Below are the calculated change in volume per atom and distance to the site's neighbours of 19 point defects in crystals that contain germanium. All values come from PET-OMAD-S calculations in UPET.

| crystal | crystal structure | defect | change in volume (%) | mean distance to neighbours (Å) |
|---|---|---|---|---|
| Si6GeSn2C7 | P3m1 | 4.76% P | 2.46 | 2.224 |
| Sc2GeTe4 | I-4m2 | Pb-doped, cell of 35 atoms | 1.51 | 3.113 |
| SiGe3 | P2/m | As-doped, cell of 32 atoms | 0.30 | 2.471 |
| Si3Ge4Sn | Cm | 8.33% Ga | 0.26 | 2.441 |
| TiTaSiGe | Pmm2 | 12.5% Al | 0.11 | 2.805 |
| WMoSi3Ge | P4mm | Ga-doped, cell of 24 atoms | -0.01 | 2.659 |
| Ta6GeSn | Pm-3 | As-doped, cell of 32 atoms | -0.09 | 2.891 |
| SiGe11 | P3m1 | 9.09% Ga | -0.09 | 2.466 |
| TiWGe2 | Pmm2 | 12.5% Ga | -0.13 | 2.798 |
| Ca3GeO | Imma | Si-doped, cell of 30 atoms | -0.14 | 3.302 |
| SiGe | Imm2 | P-doped, −1% biaxial strain in the (001) plane, cell of 32 atoms | -0.16 | 2.401 |
| GeSn4Te4Se | Cm | Sb-doped, cell of 30 atoms | -0.27 | 3.089 |
| SiGe5C6 | P31m | N-doped, cell of 36 atoms | -0.37 | 1.998 |
| Pt2SiGe | Pmn2_1 | 25% Ga | -0.47 | 2.668 |
| MoGe2 | Pnma | 6.25% Si | -0.60 | 2.752 |
| Ge4Te2SeS | Pm | As-doped, cell of 32 atoms | -0.75 | 2.758 |
| Ti2Ga2GeSn | P4mm | As-doped, cell of 24 atoms | -1.38 | 2.763 |
| MgGeAs2 | I-42d | Be-doped, cell of 40 atoms | -2.12 | 2.320 |
| Si13Ge | Cm | B-doped, cell of 28 atoms | -3.27 | 2.057 |

Si-doped Ca3GeO shows the largest distance to the site's neighbours in the table, 3.302 Å, while N-doped SiGe5C6 shows the smallest, 1.998 Å. The change in volume per atom does not follow the distance to the site's neighbours in any clear way here. Averaged over the 10 crystals that contain silicon, the distance to the site's neighbours is 2.419 Å, compared with 2.865 Å for the rest.